Using UPET with PET-OMat-S+D3(BJ), I obtained the minimum optical phonon frequency, bulk modulus and shear modulus of 12 crystals of space group Imm2 that contain phosphorus, listed in the table below.

| crystal | min. optical phonon at Γ (cm⁻¹) | bulk modulus (GPa) | shear modulus (GPa) |
|---|---|---|---|
| AlB2AsP2 | 131 | 118.11 | 79.4 |
| Ga5AsP4 | 70 | 77.99 | 48.1 |
| Al5AsP4 | 86 | 84.66 | 44.8 |
| Al3Ga2As3P2 | 64 | 75.95 | 42.8 |
| AlGa4In2P7 | 49 | 77.08 | 42.2 |
| AlGa2As2P | 72 | 73.40 | 41.7 |
| AgSi2P3 | 60 | 91.49 | 38.7 |
| Ga3SbAsP | 57 | 63.27 | 36.0 |
| Al2InSbP2 | 58 | 66.78 | 30.5 |
| In5AsP4 | 47 | 61.78 | 29.5 |
| In3AsP2 | 54 | 60.61 | 28.9 |
| CsInP2S6 | 24 | 12.83 | 8.3 |

Crystals with a higher shear modulus tend to have a higher minimum optical phonon frequency as well, although the trend is not without exceptions. The tendency does not hold for AlGa4In2P7 and Al2InSbP2. The shear modulus of AlGa4In2P7 is higher (42.2 GPa, against 30.5 GPa for Al2InSbP2). Its minimum optical phonon frequency is lower (49 cm⁻¹, against 58 cm⁻¹).

I also find the tendency broken for Al3Ga2As3P2 and AlGa2As2P. Here Al3Ga2As3P2 has a shear modulus of 42.8 GPa and AlGa2As2P one of 41.7 GPa, so the shear modulus of Al3Ga2As3P2 is higher, but the minimum optical phonon frequency of Al3Ga2As3P2 is lower, at 64 cm⁻¹ against 72 cm⁻¹. The mean minimum optical phonon frequency is 46 cm⁻¹ among the 5 crystals that contain indium and 77 cm⁻¹ among the others. The lowest minimum optical phonon frequency in this set is that of CsInP2S6 (24 cm⁻¹), and the highest is that of AlB2AsP2 (131 cm⁻¹).